## Calculated values of Young's modulus, mean nearest-neighbour distance and longitudinal speed of sound: crystals that contain arsenic

For each of the 13 crystals that contain arsenic below, the Young's modulus, mean nearest-neighbour distance and longitudinal speed of sound were calculated with MACE-MPA-0, using MACE 0.3.16.

```
crystal	structure	Young's modulus (GPa)	mean nearest-neighbour distance (Å)	longitudinal speed of sound (km/s)
Ag8SbAs3	Amm2	33	2.803	3.3
CsCa4AsO3	P-6m2	40	2.424	4.3
CdSnAsP	R3m	42	2.550	3.6
AlAgAs2P2	C2	42	2.402	3.7
In3SbAs2	Imm2	47	2.712	3.6
NaScMn4As4	C2/m	71	2.496	4.2
Ga5AsP3N	R3m	89	2.267	5.2
AlGa3In2AsP5	Cm	92	2.432	5.4
GaNiPdAs	Pmn2_1	96	2.428	4.2
Hf5As5O2	C2/m	133	2.394	4.3
LaLuTaAsO8	Cm	193	1.959	5.8
TaAs2	I4/mmm	241	2.769	5.1
Mo2AsP	Pmm2	308	2.458	6.8
```

In terms of longitudinal speed of sound, Mo2AsP comes top with 6.8 km/s and Ag8SbAs3 bottom with 3.3 km/s. There is a broad tendency for the longitudinal speed of sound and the Young's modulus to rise together, with some exceptions.

CsCa4AsO3 does not follow this pattern: its longitudinal speed of sound is higher than that of In3SbAs2 (4.3 km/s against 3.6 km/s), yet its Young's modulus is lower (40 GPa against 47 GPa). Ga5AsP3N and Hf5As5O2 also run against the trend: Ga5AsP3N has the higher longitudinal speed of sound (5.2 km/s against 4.3 km/s), yet its Young's modulus of 89 GPa is lower than that of Hf5As5O2 (133 GPa). Ga5AsP3N and TaAs2 are well matched in longitudinal speed of sound (5.2 km/s, 5.1 km/s) yet far apart in Young's modulus (89 GPa, 241 GPa).